**Maximum atomic spin moments for a set of crystals that contain manganese**

The table lists the maximum atomic spin moments of 7 crystals that contain manganese, calculated with PBE in VASP 6.6.1. The mean atomic mass is included for reference. It is derived from the formula rather than from the calculations.

```
crystal       structure  mean atomic mass (u)  max. spin moment of an atom (μB)
MnIn2Co          P4/mmm                 85.88                               3.3
Mn9Pd2Pb           Imm2                 76.21                               3.4
Zr6Mn6Zn16Cu      Fm-3m                 68.50                               3.1
Mn2CrFe3Ge2         R3m                 59.33                               2.6
Mn2FeCo3Ni6        Pmm2                 57.89                               3.2
Mn4ZnCdS8         F-43m                 46.72                               2.0
Ti2NbMn3P6        P-31m                 44.94                               2.5
```

Mean atomic mass and maximum atomic spin moment are positively correlated in this set: crystals whose mean atomic mass is higher mostly have a larger maximum atomic spin moment. MnIn2Co and Mn9Pd2Pb run counter to this tendency. With 85.88 u, MnIn2Co has a higher mean atomic mass than Mn9Pd2Pb with 76.21 u, but a smaller maximum atomic spin moment: 3.3 μB compared with 3.4 μB.